This table holds calculated Poisson's ratio and bulk modulus for 18 crystals of space group C2/m that contain nickel. The method was EAM, run in LAMMPS 22 Jul 2025. The mean atomic mass is not a calculated result. It follows from the formula.

```
crystal      mean atomic mass (u)  Poisson's ratio  bulk modulus (GPa)
CoNi2Pt                        93           0.3546                 200
Ni3Pd2                         78           0.3645                 150
FeNi6                          58           0.3024                 169
Ni2PdPt                       105           0.3681                 197
CoNiCu                         60           0.3027                 155
Fe3Ni2Pd                       65           0.3633                 148
Al5Ni                          32           0.3133                  99
FeNi2Mo2                       73           0.3118                 152
Co3Ni3Pt2                      93           0.3566                 198
Co3NiCu2                       60           0.3183                 162
Co2NiPt                        93           0.3655                 194
Al7Ni                          31           0.3331                  88
CoNi2Pt3                      127           0.3720                 218
Co2Ni4Pt3                     104           0.3705                 203
NiCu6                          63           0.3369                 146
Al4Ni3                         41           0.3586                 135
CoNi2Pd                        71           0.3389                 159
Fe2CoNi3Pd2                    70           0.3440                 150
```

In most pairs of crystals, the one with the higher Poisson's ratio also has the higher mean atomic mass. Al4Ni3 is an exception. Its Poisson's ratio is higher than that of FeNi2Mo2, 0.3586 against 0.3118. Yet its mean atomic mass is lower, 41 u against 73 u. Averaged over the 6 crystals that contain platinum, the Poisson's ratio is 0.3645. Averaged over the others, it is 0.3323.